Computed change in volume per atom and distance to the site's neighbours of point defects in crystals that contain carbon

This table gives the change in volume per atom and distance to the site's neighbours of 9 point defects in crystals that contain carbon. The values come from PBE calculations run in GPAW 26.7.0.

| crystal | crystal structure | defect | change in volume (%) | mean distance to neighbours (Å) |
|---|---|---|---|---|
| Ge3C | Cm | 11.1% Al | -1.8 | 2.002 |
| ZrTaC2 | R-3m | 25% W | -1.1 | 2.228 |
| Hf2InC | P6_3/mmc | 25% Sn, +1.5% biaxial strain in the (0001) plane | -0.7 | 3.229 |
| WC | WC type | 25% Mo | -0.3 | 2.206 |
| Ti2CN | P4/mmm | 25% O | 0.4 | 2.198 |
| Hf5Al2C3 | R-3m | Cd-doped, cell of 30 atoms | 0.9 | 3.185 |
| Si6SnC | P-42m | 4.17% In | 1.6 | 2.592 |
| LuNi2B2C | I4/mmm | 25% Cu | 1.7 | 2.171 |
| ZrTaAlC | P-3m1 | 25% Pb | 2.5 | 3.176 |

- Among these crystals, the change in volume per atom is largest for ZrTaAlC with 25% Pb (2.5 %). It is smallest for Ge3C with 11.1% Al (-1.8 %).
- The change in volume per atom varies without a clear pattern when the crystals are compared by distance to the site's neighbours.
- WC with 25% Mo and LuNi2B2C with 25% Cu agree closely in distance to the site's neighbours, with 2.206 Å and 2.171 Å. They differ clearly in change in volume per atom, with -0.3 % and 1.7 %.